Below are 10 crystals that contain tin with their band gaps. The values were calculated with HLE17, using VASP. The crystal structures had been relaxed with r2SCAN before these calculations. The mean atomic masses are taken from the formulas and were not calculated.

```
crystal            structure  mean atomic mass (u)  band gap (eV)
Cu2ZnSnS4              I-42m                    55           0.64
CdAg2SnSe4             I-42m                    95           0.55
Ba2TiSnO6              Fm-3m                    54           2.80
Li2SnN2                P-3m1                    32           2.64
ZnBeSn2As4             I-42m                    76           0.43
BaSnO3      cubic perovskite                    61           1.08
SnS2                   Fd-3m                    61           1.68
ZnAg2SnS4              I-42m                    66           1.10
SnPb                   P-6m2                   163           0.00
Ba2ZrSnO6              Fm-3m                    58           4.20
```

The band gap ranges from 0.00 eV for SnPb to 4.20 eV for Ba2ZrSnO6. As a tendency, a larger band gap goes with a lower mean atomic mass. Compare SnS2 with Cu2ZnSnS4: band gap 1.68 eV against 0.64 eV, mean atomic mass 61 u against 55 u. The band gap of SnS2 is larger, and still its mean atomic mass is higher. The mean band gap is 2.69 eV for the 3 crystals that contain oxygen and 1.01 eV for the remainder.